Here we gather the calculated minimum optical phonon frequency, mean nearest-neighbour distance and maximum zone-centre phonon frequency without LO shift of 15 crystals of three elements. Every value was obtained with SevenNet-l3i5 using SevenNet 0.13.0.

```
crystal,min. optical phonon at Γ (cm⁻¹),mean nearest-neighbour distance (Å),"max. phonon at Γ, no LO shift (cm⁻¹)"
Al5CuRu (P-6m2),24.9,2.631,434.79
AlCu6Si (Pmm2),86.0,2.554,306.63
ScCdGe (P6_3mc),86.0,2.770,187.70
TaSbO5 (I4mm),-135.1,1.915,982.10
YScN2 (C2/m),139.4,2.315,591.73
CaClF (P4/nmm),126.5,2.575,325.58
TiGe3O6 (P4/mmm),-278.6,2.030,784.87
Al3NiRh (P3m1),173.8,2.501,344.42
Hf2CrN3 (P-3m1),66.2,2.175,648.18
Na2TaBr6 (Fm-3m),-77.1,2.818,210.97
CoPtSi4 (R-3m),73.7,2.312,380.05
MgZn4O5 (Cm),103.5,1.996,546.63
LiInS2 (P3m1),-27.5,2.446,398.44
Si3SnO8 (C2),59.6,1.656,1151.95
ZrVN2 (P-3m1),132.8,2.184,543.61
```

- Crystals with a higher maximum zone-centre phonon frequency without LO shift tend to have a smaller mean nearest-neighbour distance, although this is a tendency rather than a strict rule.
- A counterexample is provided by Al5CuRu, whose maximum zone-centre phonon frequency without LO shift of 434.79 cm⁻¹ is higher than the 344.42 cm⁻¹ of Al3NiRh, while its mean nearest-neighbour distance (2.631 Å) is nevertheless larger than the 2.501 Å of Al3NiRh.
- Na2TaBr6 stands out with a mean nearest-neighbour distance of 2.818 Å, the largest in the table, while the mean nearest-neighbour distance of Si3SnO8, at 1.656 Å, is the smallest.

The table lists phonon frequencies, and any negative value among them denotes an imaginary frequency. When such a value appears, the structure is not stable in the form considered.